# Calculated outward shift of the neighbours, gap between filled and empty levels and defect formation energy of selenium vacancies in crystals that contain selenium

The table lists outward shift of the neighbours, gap between filled and empty levels and defect formation energy for 12 selenium vacancies in crystals that contain selenium, calculated with PBEsol in the unnamed plane-wave code.

| crystal | crystal structure | defect | mean outward shift of neighbours (Å) | gap between filled and empty levels (eV) | defect formation energy (eV) |
|---|---|---|---|---|---|
| SnPb3Se4 | Pmn2_1 | Se vacancy (site 3 of 3), cell of 31 atoms | -0.066 | 0.000 | 2.2 |
| TaNbWSe4S2 | – | Se vacancy (site 2 of 4), sheet, cell of 26 atoms | 0.137 | 0.000 | 2.8 |
| SnPb6Se6S | R3m | Se vacancy (site 2 of 6), cell of 41 atoms | -0.115 | 0.100 | 2.2 |
| MnBi2Se4 | C2/m | Se vacancy (site 3 of 4), cell of 27 atoms | -0.071 | 0.103 | 1.9 |
| GeSnBi4Te4Se4 | – | Se vacancy (site 1 of 4), sheet, cell of 27 atoms | -0.124 | 0.163 | 1.7 |
| ZnCd6Se3S4 | R3m | Se vacancy (site 3 of 3), cell of 41 atoms | -0.525 | 0.756 | 2.5 |
| ZnCd5Se3S3 | P3m1 | Se vacancy (site 2 of 3), cell of 47 atoms | -0.480 | 0.820 | 2.6 |
| Cd6Se5S | R3 | Se vacancy (site 2 of 3), cell of 23 atoms | -0.317 | 1.104 | 2.7 |
| GeSe2 | Fdd2 | Se vacancy (site 2 of 3), cell of 35 atoms | -0.332 | 1.181 | 0.9 |
| ZnSe | R3m | Se vacancy (site 2 of 4), cell of 31 atoms | -0.261 | 1.197 | 3.6 |
| Cd3Se2S | Cm | Se vacancy (site 3 of 4), cell of 35 atoms | -0.320 | 1.271 | 2.5 |
| Cd2SeS | P-4m2 | Se vacancy, cell of 31 atoms | -0.474 | 1.511 | 2.8 |

Of all entries, the Se vacancy in TaNbWSe4S2 has the largest outward shift of the neighbours (0.137 Å) and the Se vacancy in ZnCd6Se3S4 the smallest (-0.525 Å). By and large, the crystals with the larger gap between filled and empty levels are those with the smaller outward shift of the neighbours. Against this tendency, the gap between filled and empty levels of the Se vacancy in ZnSe exceeds that of the Se vacancy in ZnCd6Se3S4 (1.197 eV against 0.756 eV), while its outward shift of the neighbours is larger: -0.261 Å against -0.525 Å. The Se vacancy in Cd3Se2S likewise runs against the trend. Its gap between filled and empty levels of 1.271 eV is larger than the 0.820 eV of the Se vacancy in ZnCd5Se3S3, while its outward shift of the neighbours of -0.320 Å is larger than the -0.480 Å of the Se vacancy in ZnCd5Se3S3. For the 5 crystals that contain cadmium, the mean outward shift of the neighbours comes to -0.423 Å. The remaining crystals give -0.119 Å. All defects are neutral, with energies referring to atoms exchanged with the pure elements.